# Results for crystals of space group I-4 that contain oxygen: refractive index, Young's modulus, mean nearest-neighbour distance and static permittivity

Below: refractive index, Young's modulus, mean nearest-neighbour distance and static permittivity for 7 crystals of space group I-4 that contain oxygen, as calculated with PBE in VASP 6.6.1.

| crystal | long-wavelength refractive index | Young's modulus (GPa) | mean nearest-neighbour distance (Å) | static relative permittivity |
|---|---|---|---|---|
| LuYV2O8 | 2.24 | 154.54 | 1.839 | 18 |
| LiPbBO4 | 2.17 | 88.28 | 1.646 | 11 |
| Ca2WSeO8 | 1.89 | 88.26 | 1.863 | 11 |
| LiCdPO4 | 1.67 | 56.92 | 1.718 | 6 |
| BPO4 | 1.61 | 135.31 | 1.485 | 5 |
| GaPO4 | 1.56 | 47.54 | 1.597 | 5 |
| AlPO4 | 1.46 | 49.38 | 1.573 | 4 |

Of the crystals in the table, Ca2WSeO8 had the largest mean nearest-neighbour distance (1.863 Å) and BPO4 the smallest mean nearest-neighbour distance (1.485 Å). In most cases, a crystal with a higher static permittivity also showed a larger mean nearest-neighbour distance. Against this tendency, the mean nearest-neighbour distance of LuYV2O8 (1.839 Å) was smaller than that of Ca2WSeO8 (1.863 Å), even though LuYV2O8 had the higher static permittivity (18 against 11). The series BPO4 1.485 Å, AlPO4 1.573 Å, GaPO4 1.597 Å showed the mean nearest-neighbour distance rising at each step down the group.